Crystals of space group P4/mmm that contain phosphorus: shear modulus, elastic constant C13, maximum zone-centre phonon frequency without LO shift and longitudinal speed of sound

Here we collect 10 crystals of space group P4/mmm that contain phosphorus together with their shear modulus, elastic constant C13, maximum zone-centre phonon frequency without LO shift and longitudinal speed of sound. Every value was calculated with SevenNet-l3i5, using SevenNet 0.13.0.

```
crystal    shear modulus (GPa)  C13 (GPa)  max. phonon at Γ, no LO shift (cm⁻¹)  longitudinal speed of sound (km/s)
Cs2HgPBr6                   11       12.2                                216.24                               2.900
Cs2AgPBr6                   12        9.9                                247.57                               2.945
Cs2CuPBr6                   14       11.8                                227.93                               3.048
Ba3CdP2O                    13       16.2                                288.89                               3.321
Ba3ZnP2O                    14       24.8                                395.73                               3.653
Ba3MgP2O                    15       22.1                                445.97                               3.792
YCd4PO4                     30       58.7                                429.12                               4.640
YInP2                       29       49.9                                271.24                               4.857
TiInP2                      40       55.7                                259.52                               5.387
ScAlP2                      33       66.0                                318.61                               6.674
```

On the whole, the longitudinal speed of sound is higher where the elastic constant C13 is higher, although this is a tendency and not a strict rule. Cs2HgPBr6 and Cs2AgPBr6 go against this. Although Cs2HgPBr6 has the higher elastic constant C13 of the two (12.2 GPa and 9.9 GPa), its longitudinal speed of sound of 2.900 km/s is lower than the 2.945 km/s of Cs2AgPBr6.